## Table of defect formation energy, outward shift of the neighbours and maximum shift of a host atom for point defects in crystals that contain mercury

Listed here are 6 point defects in crystals that contain mercury with their defect formation energy, outward shift of the neighbours and maximum shift of a host atom. These are calculated values, obtained with PET-MAD-S 1.6+D3(BJ) in UPET, not measurements.

| crystal | crystal structure | defect | defect formation energy (eV) | mean outward shift of neighbours (Å) | max. shift of a host atom (Å) |
|---|---|---|---|---|---|
| Hg2SeS | P-4m2 | Hg-on-Se antisite, cell of 32 atoms | 1.599 | 0.0 | 0.92 |
| CdHgI4 | P-4m2 | Cd vacancy, cell of 23 atoms | 3.349 | −0.3 | 0.92 |
| Cd4Hg2Se5S | Cm | Cd vacancy (site 1 of 4), cell of 35 atoms | 3.067 | −0.3 | 0.33 |
| CuAgHgGeTe4 | I-4 | Te-on-Ge antisite, cell of 32 atoms | 1.400 | 0.3 | 0.29 |
| ZnCd2HgTe4 | P3m1 | Hg-on-Zn antisite, cell of 32 atoms | 0.613 | 0.1 | 0.16 |
| ZnHgSeS | P3m1 | Zn vacancy (next to 3 S and 1 Se), cell of 31 atoms | 3.374 | 0.0 | 0.15 |

As a rule, crystals with a larger outward shift of the neighbours have a lower defect formation energy, though the tendency is not strict. One exception is the Zn vacancy in ZnHgSeS. Its outward shift of the neighbours is larger than that of the Cd vacancy in Cd4Hg2Se5S (0.0 Å against −0.3 Å), yet its defect formation energy is higher (3.374 eV against 3.067 eV). The defect formation energy ranges from 0.613 eV for the Hg-on-Zn antisite in ZnCd2HgTe4 to 3.374 eV for the Zn vacancy in ZnHgSeS.

The defects are neutral, and their energies are for atoms exchanged with the pure elements.